# Crystals that contain titanium: quasiparticle mass enhancement and Sommerfeld coefficient

For 8 crystals that contain titanium I calculated the quasiparticle mass enhancement and Sommerfeld coefficient with PBEsol+DMFT, using w2dynamics, and collected the results in the table below. The crystal structures were relaxed beforehand with r2SCAN, not with the method used for these values. The DMFT results are for the paramagnetic state at 600 K. Unlike the other columns, the mean atomic mass is simply worked out from the formula.

<table>
<tr><th>crystal</th><th>mass enhancement</th><th>Sommerfeld coefficient γ (mJ/(K²·mol of atoms))</th><th>mean atomic mass (u)</th></tr>
<tr><td>NaTi2O4 (spinel)</td><td>1.45</td><td>1.845</td><td>26.1</td></tr>
<tr><td>TiV3S8 (Immm)</td><td>1.41</td><td>2.478</td><td>38.1</td></tr>
<tr><td>Y3TiN4 (Cmmm)</td><td>1.11</td><td>0.490</td><td>46.3</td></tr>
<tr><td>TiAlCu2 (P4/mmm)</td><td>1.40</td><td>2.944</td><td>50.5</td></tr>
<tr><td>Ti3Ga (Cu3Au type)</td><td>1.26</td><td>2.699</td><td>53.3</td></tr>
<tr><td>TiCo2 (cubic Laves)</td><td>1.40</td><td>5.079</td><td>55.2</td></tr>
<tr><td>ZrTiSi2Ge2 (F222)</td><td>1.06</td><td>0.914</td><td>56.8</td></tr>
<tr><td>TiVGe (I4/mmm)</td><td>1.24</td><td>1.636</td><td>57.1</td></tr>
</table>

The quasiparticle mass enhancement ranges from 1.06 for ZrTiSi2Ge2 up to 1.45 for NaTi2O4. Looking down the columns, crystals with a higher mean atomic mass usually show a smaller quasiparticle mass enhancement. Compare TiCo2 with Y3TiN4. Although TiCo2 has the higher mean atomic mass, 55.2 u against 46.3 u, its quasiparticle mass enhancement of 1.40 is larger than that of Y3TiN4, 1.11.